For 7 crystals of space group R3m that contain oxygen, the formation energy, band gap and net spin moment per atom were calculated with PBEsol using Quantum ESPRESSO 7.5. The results are collected in the following table.

```
crystal      formation energy (eV/atom)  band gap (eV)  net moment per atom (μB)
Li2V3MnO8                        -2.267          0.183                      0.57
Sr3VMnO8                         -2.667          1.042                      0.15
Ba3Mn2IrO9                       -2.143          0.000                      0.07
LiFeNi3AgO8                      -0.992          0.000                      0.01
LiNi3AgSnO8                      -1.026          0.000                      0.13
Ba3Mn2RhO9                       -2.156          0.000                      0.06
Ba3Mn2RuO9                       -2.195          0.000                      0.13
```

Crystals with a higher formation energy tend to have a smaller band gap. The 3 crystals that contain lithium have a mean formation energy of -1.428 eV/atom, the remaining ones a mean of -2.290 eV/atom. LiFeNi3AgO8 shows the highest formation energy, -0.992 eV/atom, whereas Sr3VMnO8 shows the lowest, -2.667 eV/atom. Band gaps calculated with PBEsol are usually smaller than measured ones. It should be recorded that these results do not show which of the crystals can actually be prepared. Some are known only from calculation.